Below you will find 9 crystals of three elements. Their band gaps were computed with DSH in VASP. The crystal structures had been relaxed with HSE06 before these calculations. The mean atomic mass does not come out of the calculations but follows from the chemical formula.

```
crystal,structure,mean atomic mass (u),band gap (eV)
Ba2SnO4,I4/mmm,65,5.634
BaZrN2,P4/nmm,64,2.355
SiPbO4,F-43m,50,5.944
GaCuS2,I-42d,49,2.796
BaSnF6,R-3m,46,11.178
Ga3PN2,Cmc2_1,45,3.103
BaGeF6,R-3m,40,12.352
BaSiF6,R-3m,35,13.863
SiGeO4,F-43m,27,9.914
```

BaSiF6 comes out on top in band gap, at 13.863 eV, while BaZrN2 sits at the bottom with 2.355 eV. If you compare pairs of crystals, the one with the larger band gap mostly has the lower mean atomic mass. Not every pair follows this. For Ba2SnO4 the band gap is 5.634 eV and the mean atomic mass is 65 u. For GaCuS2 they are 2.796 eV and 49 u. So the larger band gap here comes with the higher mean atomic mass. The series BaSiF6 13.863 eV, BaGeF6 12.352 eV, BaSnF6 11.178 eV shows a steady drop in band gap as one element moves down its group.